### A table of minimum optical phonon frequency, volume per atom and maximum zone-centre phonon frequency without LO shift for crystals of space group P-4m2

We calculated the minimum optical phonon frequency, volume per atom and maximum zone-centre phonon frequency without LO shift for 13 crystals of space group P-4m2 and collected the results in the table below. The method was PET-OMAD-S, and the program was UPET.

| crystal | min. optical phonon at Γ (cm⁻¹) | volume per atom (Å³) | max. phonon at Γ, no LO shift (cm⁻¹) |
|---|---|---|---|
| TaGe2Pb | 14 | 28.41 | 263.9 |
| TaSiGe2 | 43 | 22.64 | 343.1 |
| Ni2HN | 157 | 7.98 | 1439.7 |
| Li3MgGa4 | -92 | 16.20 | 347.8 |
| TaNbC2 | 138 | 13.81 | 718.2 |
| ScInN2 | 155 | 14.84 | 585.3 |
| CdHgS2 | 33 | 25.01 | 276.6 |
| KGaCuAs2 | 57 | 24.74 | 242.2 |
| Si3Pb | 73 | 24.16 | 439.2 |
| LuAlHgC2 | -137 | 15.99 | 531.3 |
| ScBN2 | 186 | 9.55 | 796.5 |
| Al4SbP2N | 67 | 18.93 | 489.7 |
| Ga3InSb2P6 | -25 | 23.83 | 369.1 |

When we sorted the crystals by maximum zone-centre phonon frequency without LO shift, the volume per atom mostly went the other way: where the maximum zone-centre phonon frequency without LO shift was higher, the volume per atom was usually smaller. The trend did not hold for every pair. Si3Pb had the higher maximum zone-centre phonon frequency without LO shift (439.2 cm⁻¹ against 343.1 cm⁻¹), yet its volume per atom (24.16 Å³) was larger than that of TaSiGe2 (22.64 Å³). We listed imaginary frequencies as negative numbers in this table. Wherever one appeared, the structure was not stable in the form we had computed.